Table of crystals that contain hafnium with minimum direct gaps

Here are 9 crystals that contain hafnium with their minimum direct gaps. These values come from PW91 calculations run in PySCF. Before these calculations, the structures had been relaxed with a different method, PBE. Unlike the other columns, the mean atomic mass is simply worked out from the formula.

| crystal | minimum direct gap (eV) | mean atomic mass (u) |
|---|---|---|
| HfSiO4 (I4_1/amd) | 5.5 | 45.10 |
| HfO2 (P4_2/nmc) | 4.8 | 70.16 |
| SrHfO3 (cubic perovskite) | 4.2 | 62.82 |
| HfO2 (rutile) | 3.9 | 70.16 |
| Ba4HfO6 (R-3c) | 3.1 | 74.89 |
| Cs2HfI3Cl3 (R3m) | 2.6 | 103.48 |
| HfPbO3 (cubic perovskite) | 2.5 | 86.74 |
| HfGeO3 (cubic perovskite) | 1.9 | 59.82 |
| HfSn3O8 (C2/m) | 1.6 | 55.22 |

In this set, HfSiO4 has the largest minimum direct gap, 5.5 eV, and HfSn3O8 the smallest, 1.6 eV. If you compare the mean atomic mass column with the minimum direct gap column, there is no clear pattern between them in this set.